### Computed densities of states near the Fermi level across crystals that contain magnesium

Collected here are the densities of states near the Fermi level of 14 crystals that contain magnesium, as obtained from PBE calculations in GPAW. The crystal structures had been relaxed beforehand with PBEsol. Unlike the other columns, the mean atomic mass is not calculated but follows directly from the formula.

```
crystal      structure  DOS within 0.2 eV of the Fermi level (states/eV per atom)  mean atomic mass (u)
MgHgS2          P4/mmm                                                      0.203                    72
Mg7Sn            P-6m2                                                      0.458                    36
MgFeCuMo          P4mm                                                      0.654                    60
Mg2HgPt       P6_3/mmc                                                      0.451                   111
Mg2Fe3Co3C2       P4mm                                                      0.700                    42
MgScB4            Pmmm                                                      0.198                    19
Mg3Ag         P6_3/mmc                                                      0.324                    45
NaMg4Sc          F-43m                                                      0.868                    28
Mg3Sn2As2O2     I4/mmm                                                      0.053                    55
MgIn2As             Cm                                                      0.226                    82
MgHfCu2Se4       P-3m1                                                      0.454                    81
MgAl2Cu           Cmcm                                                      0.282                    35
MgSnP2C2          Pmm2                                                      0.320                    38
Li4Mg             C2/m                                                      0.502                    10
```

The density of states near the Fermi level spans from 0.053 states/eV per atom for Mg3Sn2As2O2 up to 0.868 states/eV per atom for NaMg4Sc. Within this set, the density of states near the Fermi level and the mean atomic mass do not follow each other in any clear way. Close in density of states near the Fermi level (0.458 states/eV per atom and 0.454 states/eV per atom), the crystals Mg7Sn and MgHfCu2Se4 are far apart in mean atomic mass, at 36 u and 81 u.